Listed below are 14 crystals that contain sulfur with their densities of states near the Fermi level. These are calculated values, obtained with r2SCAN in VASP. The crystal structures had been relaxed beforehand with r2SCAN+D3(BJ). The mean atomic mass follows from the formula alone and was not calculated.

| crystal | mean atomic mass (u) | DOS within 0.2 eV of the Fermi level (states/eV per atom) |
|---|---|---|
| Nb2TeSe2S (P3m1) | 83.9 | 0.97 |
| NbS2 (P6_3/mmc) | 52.3 | 0.89 |
| CuS (zinc blende) | 47.8 | 0.78 |
| TaReTe2S2 (P-6m2) | 114.4 | 0.74 |
| CuS (wurtzite) | 47.8 | 0.73 |
| ReWS4 (P-6m2) | 83.0 | 0.58 |
| NbWSe3S (P3m1) | 91.0 | 0.51 |
| CuS (rock salt) | 47.8 | 0.50 |
| PtWS4 (P-6m2) | 84.5 | 0.44 |
| NbSnS4 (P3m1) | 56.6 | 0.37 |
| TiMoS4 (P-6m2) | 45.3 | 0.27 |
| SnTeS (P3m1) | 92.8 | 0.23 |
| NbSbS4 (Cm) | 57.2 | 0.18 |
| Nb2PdS6 (C2/m) | 53.8 | 0.14 |

The highest density of states near the Fermi level belongs to Nb2TeSe2S (0.97 states/eV per atom), and the lowest density of states near the Fermi level to Nb2PdS6 (0.14 states/eV per atom). The mean atomic mass does not follow the density of states near the Fermi level in any clear way here.

Whether each of these crystals can be made is not something these calculations reveal, and a number of them exist only on paper.